For 13 crystals of space group Imma, the formation energy and density given below were obtained from PET-OMat-S calculations carried out in UPET 0.3.1.

```
crystal,formation energy (eV/atom),density (g/cm³)
Si2C,0.446,3.013
YAl4,-0.347,3.426
TbAl4,-0.350,4.625
GaInAs2,0.005,6.394
Al4CoNi2Rh,-0.715,6.482
FeNiB2,-0.300,7.120
ScFePd,-0.438,7.179
FePdB2,-0.089,8.268
MnRu,0.102,9.690
MnFeNi5Pt,-0.157,10.485
FePtB2,-0.077,11.953
Hf2CN,-1.472,13.132
WMo,-0.011,14.539
```

Among these crystals, Si2C has the highest formation energy (0.446 eV/atom) and Hf2CN the lowest formation energy (−1.472 eV/atom). Neither a rising nor a falling trend of the formation energy with the density can be identified in these data. Down the group, the formation energy rises at each step: FeNiB2 −0.300 eV/atom, FePdB2 −0.089 eV/atom, FePtB2 −0.077 eV/atom.